**Results for crystals of space group Fm-3m that contain lanthanum: mean nearest-neighbour distance, bulk modulus, longitudinal speed of sound and Debye temperature**

The table lists 13 crystals of space group Fm-3m that contain lanthanum with their mean nearest-neighbour distance, bulk modulus, longitudinal speed of sound and Debye temperature. All values were calculated with MACE-MPA-0 in MACE 0.3.16. A caution is in order. Calculations like these do not establish that each crystal can be made, and some exist only on paper.

```
crystal,mean nearest-neighbour distance (Å),bulk modulus (GPa),longitudinal speed of sound (km/s),elastic Debye temperature (K)
AcLa7,3.77,23,2.612,155
CaLaBi2O6,2.38,102,4.659,292
Ba2LaNbO6,2.27,122,5.352,320
La2ScGaO6,2.13,175,6.027,376
CsLaTa2O6,2.22,179,5.484,376
La2AlRuO6,2.07,192,6.229,431
KLaHf2O6,2.23,166,6.219,482
KLaSn2O6,2.22,144,6.466,515
KLaZr2O6,2.26,164,7.277,547
La2ScAlO6,2.08,179,7.011,557
La2AlFeO6,2.07,161,6.684,564
CaLaAl2O6,2.05,179,7.441,578
KLaTi2O6,2.12,182,7.971,657
```

Of all entries, KLaTi2O6 has the highest Debye temperature (657 K). At the other end stands AcLa7, with 155 K. A trend is visible. Crystals with a higher Debye temperature mostly show a higher longitudinal speed of sound. Compare La2AlFeO6 and KLaZr2O6. The Debye temperature of La2AlFeO6 is higher, at 564 K against 547 K. Yet its longitudinal speed of sound is lower: 6.684 km/s against 7.277 km/s. Consider the 4 crystals that contain potassium. Their mean Debye temperature is 550 K. The remaining crystals average 405 K.